For 16 crystals that contain silicon, the formation energy, Poisson's ratio, bulk modulus and transverse speed of sound given below were obtained from PET-MAD-S 1.6+D3(BJ) calculations performed in UPET 0.3.1.

```
crystal,formation energy (eV/atom),Poisson's ratio,bulk modulus (GPa),transverse speed of sound (km/s)
Si3Ge3N8 (R-3m),-0.708,0.1927,275.3,6.209
HfSi4GeN8 (F-43m),-1.046,0.2666,260.2,4.850
Si3Ge3N8 (C2),-0.735,0.2708,246.0,5.273
Hf3Si3N8 (R-3m),-1.295,0.3391,241.6,3.260
Zr3Si3N8 (R-3m),-1.212,0.3448,237.0,3.984
ZnSiN2 (R3m),-0.739,0.2785,192.1,4.520
Si4GeSnN8 (Pm),-0.841,0.2893,185.6,4.606
ZrTiPt2Si2 (Pmn2_1),-1.173,0.2869,179.5,2.908
HfPtSi (half-Heusler),-1.081,0.3267,177.7,2.399
ZrZn4SiGeSnN8 (P1),-0.675,0.2969,168.5,3.655
ZrSiC2 (R3m),-0.048,0.3326,159.1,3.657
Hf3SiGe2N8 (Pm),-1.073,0.4000,156.2,2.188
Si3Sn3N8 (P-6),-0.501,0.2838,133.3,3.655
ZrHfSi2S2 (Imma),-1.412,0.2249,132.7,3.704
Zr3Si3N8 (P-6),-1.326,0.3482,112.2,3.012
ZnCdSiS4 (Imma),-0.727,0.3598,85.8,2.530
```

- A higher Poisson's ratio generally goes with a lower transverse speed of sound in this set.
- Comparing Zr3Si3N8 (R-3m) with ZrTiPt2Si2 gives a counterexample. The Poisson's ratio of Zr3Si3N8 (R-3m) (0.3448) exceeds that of ZrTiPt2Si2 (0.2869), while the transverse speed of sound of Zr3Si3N8 (R-3m) (3.984 km/s) is higher than that of ZrTiPt2Si2 (2.908 km/s).
- With 6.209 km/s, Si3Ge3N8 (R-3m) shows the highest transverse speed of sound of the crystals listed, whereas Hf3SiGe2N8 shows the lowest transverse speed of sound, 2.188 km/s.